### Overview of crystals that contain carbon with calculated Fermi velocity and density of states near the Fermi level

This table gives calculated values, not measured ones: the Fermi velocity and density of states near the Fermi level of 12 crystals that contain carbon, obtained with PBE in GPAW. The crystal structures come from a prior relaxation with r2SCAN. The mean atomic mass column derives from the formula of each crystal, not from the calculations.

| crystal | structure | mean Fermi velocity (×10⁵ m/s) | mean atomic mass (u) | DOS within 0.2 eV of the Fermi level (states/eV per atom) |
|---|---|---|---|---|
| ZrHfCN | R3m | 8.33 | 74 | 0.2 |
| HfWC2 | R-3m | 6.11 | 97 | 0.3 |
| HfTiCN | P4/mmm | 6.45 | 63 | 0.3 |
| HfMoC2 | R-3m | 5.05 | 75 | 0.3 |
| NbMoCN | P3m1 | 3.28 | 54 | 0.4 |
| TiVCN | R3m | 4.19 | 31 | 0.4 |
| TaNbC2 | P-6m2 | 5.93 | 74 | 0.4 |
| NbWSiC | Pmm2 | 3.96 | 79 | 0.5 |
| HfVCN | R3m | 3.92 | 64 | 0.5 |
| TiNbSiC | R3m | 3.90 | 45 | 0.6 |
| TaNbSiC | R3m | 4.81 | 78 | 0.7 |
| NbVSiC | R3m | 3.35 | 46 | 0.9 |

The table shows a tendency for the Fermi velocity to decrease as the density of states near the Fermi level increases. Counter to this tendency, the Fermi velocity of TaNbSiC (4.81 ×10⁵ m/s) is higher than that of NbMoCN (3.28 ×10⁵ m/s), even though the density of states near the Fermi level of TaNbSiC is higher (0.7 states/eV per atom vs 0.4 states/eV per atom). The Fermi velocity ranges from 3.28 ×10⁵ m/s for NbMoCN to 8.33 ×10⁵ m/s for ZrHfCN. Averaged over the 5 crystals that contain hafnium, the Fermi velocity is 5.97 ×10⁵ m/s, compared with 4.20 ×10⁵ m/s for the rest. Whether each of these crystals can actually be made lies outside what such calculations show, and some exist only on paper.